## Volume per atom and band gap in crystals of space group P-4m2 that contain chlorine

For 6 crystals of space group P-4m2 that contain chlorine, we calculated the volume per atom and band gap with PBEsol, using Quantum ESPRESSO 7.5. The results are collected in the table that follows.

```
crystal        volume per atom (Å³)  band gap (eV)
Ni2NCl                        12.36            0.0
Pt2NCl                        14.97            0.0
Cu2BrCl                       20.12            0.5
Cu2ICl                        22.11            0.7
Ca6As2Br3Cl3                  27.48            1.6
Ca6As2I2Br3Cl                 29.80            1.4
```

There is a general tendency in the table for a larger band gap to go along with a larger volume per atom. One exception is Ca6As2Br3Cl3. Its band gap of 1.6 eV is larger than the 1.4 eV of Ca6As2I2Br3Cl, but its volume per atom, at 27.48 Å³, is smaller than that of Ca6As2I2Br3Cl, at 29.80 Å³.